Minimum direct gaps calculated for crystals that contain magnesium

Calculations with HSE03 in VASP give the minimum direct gaps of the 10 crystals that contain magnesium listed in the table below. The geometry of each crystal comes from an earlier relaxation with PBEsol, which is a different method from the one used here. The mean atomic mass needs no calculation of this kind, since the formula determines it.

\begin{tabular}{lrrr}
\hline
crystal & structure & mean atomic mass (u) & minimum direct gap (eV) \\
\hline
KMgF3 & cubic perovskite & 24 & 9.5 \\
MgF2 & rutile & 21 & 9.0 \\
MgF2 & fluorite & 21 & 9.0 \\
MgTiO3 & R3m & 24 & 4.5 \\
Mg2BrCl3 & P-6m2 & 39 & 3.9 \\
Mg2CrSeO8 & Amm2 & 26 & 3.6 \\
MgIn2S4 & spinel & 55 & 2.6 \\
Mg4GaCuO6 & P2/m & 27 & 2.0 \\
Mg2AsI & R3m & 63 & 1.3 \\
MgZnSe2 & P-6m2 & 62 & 0.8 \\
\hline
\end{tabular}

As a broad tendency, the crystals with the higher mean atomic mass are those with the smaller minimum direct gap, but the tendency admits exceptions. Compare KMgF3 with MgF2 (rutile). The mean atomic mass is 24 u for KMgF3 and 21 u for MgF2 (rutile), so that of KMgF3 is higher. Even so, the minimum direct gap of KMgF3, 9.5 eV, is larger than that of MgF2 (rutile), 9.0 eV. The 3 crystals that contain fluorine have a mean minimum direct gap of 9.2 eV, the others one of 2.7 eV. The largest minimum direct gap in the table belongs to KMgF3 (9.5 eV), the smallest to MgZnSe2 (0.8 eV).